# Young's modulus, density, mean nearest-neighbour distance and bulk modulus of crystals that contain tantalum

MACE-MPA-0 calculations in MACE 0.3.16 give the Young's modulus, density, mean nearest-neighbour distance and bulk modulus of the 19 crystals that contain tantalum listed here.

```
crystal,structure,Young's modulus (GPa),density (g/cm³),mean nearest-neighbour distance (Å),bulk modulus (GPa)
Mg2TaSb3O12,Cmm2,233,6.2,2.01,162
TaRuO4,Cmmm,169,8.2,2.01,200
TaInB4,Pmmm,184,9.2,2.03,204
NaTa2O5,Cmmm,170,7.7,2.09,175
BaSrTaInO6,I4/mmm,189,7.0,2.19,142
Ta2NbVC2N2,P3m1,256,10.7,2.19,289
TaAlC2,P4/mmm,300,9.0,2.20,221
TaNb2N3,R32,460,10.4,2.23,407
TaAlSiC,R3m,82,7.8,2.23,136
Ta3Nb2C5,C2/m,512,11.6,2.23,363
TaNb3C4,Pmmm,477,9.3,2.24,345
Ta6AlSiC4,P-6m2,363,12.7,2.28,264
HfTa3P2C2,P3m1,254,12.1,2.36,228
Ta3Ni3SiGe2,P-6,217,11.7,2.44,196
Ta3NbV2AsP5,Cm,297,8.8,2.46,197
TaCrCo,P3m1,160,11.8,2.56,190
Ta2Co3NiRu2,C2/m,281,12.6,2.64,246
TaW3Si4Ge4,Cm,352,10.8,2.65,212
Ta2Co3PtRu2,C2/m,314,14.0,2.67,263
```

In most cases, the crystals with the higher Young's modulus also have the higher bulk modulus. Compare Mg2TaSb3O12 with TaRuO4: Young's modulus 233 GPa against 169 GPa, bulk modulus 162 GPa against 200 GPa. The Young's modulus of Mg2TaSb3O12 is higher, and still its bulk modulus is lower. One more counterexample is given by TaW3Si4Ge4 and Ta2NbVC2N2. The Young's modulus of TaW3Si4Ge4, 352 GPa, is higher than the 256 GPa of Ta2NbVC2N2, yet the bulk modulus of TaW3Si4Ge4, 212 GPa, is lower than the 289 GPa of Ta2NbVC2N2.